# Calculated formation energy, density and mean nearest-neighbour distance of crystals that contain nickel

All values in the table are calculated. They cover the formation energy, density and mean nearest-neighbour distance of 16 crystals that contain nickel and come from TM runs in VASP 6.6.1.

```
crystal        structure  formation energy (eV/atom)  density (g/cm³)  mean nearest-neighbour distance (Å)
SrNi2O6            P-31m                     −1.1058            4.519                                1.913
CoNi           CsCl type                      0.1505            9.130                                2.404
AlNi2Cu           P4/mmm                     −0.3915            7.772                                2.472
MnAlNi2          Heusler                     −0.4113            7.074                                2.477
NiCu3               Cmmm                      0.0078            9.404                                2.491
CaNi2Ge2          I4/mmm                     −0.5656            6.274                                2.496
NiMo3              Pm-3n                      0.0555           10.068                                2.498
Al5Ni             I4/mcm                     −0.2136            3.519                                2.506
TiAl2Ni           P4/mmm                     −0.5533            4.867                                2.555
NbNi                Pmma                     −0.1388            9.041                                2.613
In3NiCu             P3m1                     −0.1220            8.682                                2.617
InNiSn      half-Heusler                     −0.2556            8.464                                2.650
NiCuAg2Sn2          Immm                     −0.0223            9.183                                2.651
InNiSb      half-Heusler                     −0.2046            8.379                                2.669
In3NiAg             P3m1                     −0.0881            8.776                                2.686
Nb2NiPt             Pmm2                     −0.3566           12.079                                2.724
```

On the whole, the formation energy is higher where the density is higher. Compare Nb2NiPt and In3NiAg: 12.079 g/cm³ against 8.776 g/cm³ for the density, but −0.3566 eV/atom against −0.0881 eV/atom for the formation energy, so the formation energy of Nb2NiPt is lower despite its higher density.